On the minimum direct gaps of crystals that contain aluminium

For 12 crystals that contain aluminium, the table gives the minimum direct gaps. The values come from calculations with SCAN, carried out in VASP 6.6.1. The structures used here come from an earlier relaxation with r2SCAN. The formula alone fixes the mean atomic mass listed in the table.

```
crystal        structure  minimum direct gap (eV)  mean atomic mass (u)
MgZnAl4O8             Cm                    4.031                  23.3
AlIn3N4               Cm                    0.677                  53.4
AlIn2SbAs2          Imm2                    0.175                  88.0
Al3Ga2In3P8           Cm                    1.756                  50.8
ScAl2InN4           P2/m                    2.338                  33.7
AlGaIn2N4            R3m                    0.805                  47.8
Al2GaInSbP3           P1                    0.962                  56.6
SrAlSnH             P3m1                    1.377                  58.6
LaLuAl2O6          I-42m                    4.307                  46.4
AlGa2Sb2P           P3m1                    0.405                  73.5
Sc3Al3Ga5BN12       P31m                    2.663                  31.0
Li4AlGa3O8            P1                    4.270                  24.5
```

As a rule, a higher mean atomic mass goes with a smaller minimum direct gap, though the rule need not hold for every pair. The tendency does not hold for SrAlSnH and AlIn3N4. Although the mean atomic mass is higher for SrAlSnH, at 58.6 u compared with 53.4 u, its minimum direct gap of 1.377 eV is larger than the 0.677 eV of AlIn3N4. Averaged over the 3 crystals that contain oxygen, the minimum direct gap is 4.203 eV. For the remaining crystals the mean is 1.240 eV. Of all crystals in the table, LaLuAl2O6 has the largest minimum direct gap, at 4.307 eV. The smallest minimum direct gap belongs to AlIn2SbAs2, at 0.175 eV.